The table lists the minimum optical phonon frequency, density and mean nearest-neighbour distance of 6 crystals of space group Imm2, calculated with rigid-ion Morse in LAMMPS.

```
crystal    min. optical phonon at Γ (cm⁻¹)  density (g/cm³)  mean nearest-neighbour distance (Å)
CaSc2TiO6                            48.36             3.72                                1.990
SrSc2TiO6                           130.16             4.26                                1.999
MgCo2O3                             129.47             4.37                                1.983
BaSc2TiO6                           121.66             4.79                                2.008
Si2GeSnO8                          -207.82             5.45                                1.839
Zr2SiSnO8                           -83.00             5.48                                1.945
```

Where the mean nearest-neighbour distance is larger, the minimum optical phonon frequency is mostly higher too. CaSc2TiO6 departs from this pattern relative to MgCo2O3. Its mean nearest-neighbour distance is larger, 1.990 Å against 1.983 Å, while its minimum optical phonon frequency is lower, 48.36 cm⁻¹ against 129.47 cm⁻¹.

Of the crystals, 3 contain titanium. Their mean minimum optical phonon frequency is 100.06 cm⁻¹, compared with -53.78 cm⁻¹ for the remainder. The series CaSc2TiO6 48.36 cm⁻¹, SrSc2TiO6 130.16 cm⁻¹, BaSc2TiO6 121.66 cm⁻¹ shows no consistent rise or fall in the minimum optical phonon frequency down the group. Phonon frequencies listed with a minus sign are imaginary. Their presence means the structure is not stable in this form.